**Crystals of space group P-43m that contain antimony and their density and lattice parameter a**

We report the density and lattice parameter a of 16 crystals of space group P-43m that contain antimony. The values were obtained from PBE calculations in VASP.

\begin{tabular}{lrr}
\hline
crystal & density (g/cm³) & a (Å) \\
\hline
SbP3S4 & 2.3 & 6.32 \\
In3SbO4 & 3.4 & 6.40 \\
SbS4 & 3.7 & 4.83 \\
Ge5Sb & 3.9 & 5.94 \\
Al3BSb4 & 4.4 & 6.00 \\
Ga4SbP3 & 4.5 & 5.69 \\
AlGa3Sb4 & 5.0 & 6.22 \\
Zr3Sb4 & 5.1 & 6.30 \\
Ga4Sb3P & 5.1 & 6.04 \\
Ga4SbAs3 & 5.1 & 5.87 \\
Ga4Sb3As & 5.2 & 6.11 \\
In4SbAs3 & 5.3 & 6.30 \\
In4Sb3As & 5.4 & 6.53 \\
Ga4BiSb3 & 5.7 & 6.28 \\
Ga4SbN3 & 5.9 & 5.00 \\
GaSb4 & 6.0 & 5.36 \\
\hline
\end{tabular}

The lattice parameter a is largest for In4Sb3As and smallest for SbS4. The density does not follow the lattice parameter a in any clear way here.

Moving one element down its group gives the series Ga4SbN3 5.00 Å, Ga4SbP3 5.69 Å, Ga4SbAs3 5.87 Å, and the lattice parameter a grows at every step. SbP3S4 and In4SbAs3 match closely in lattice parameter a (6.32 Å, 6.30 Å) but not in density (2.3 g/cm³, 5.3 g/cm³). PBE usually gives volumes slightly larger than measured ones. The calculated densities are therefore slightly too low.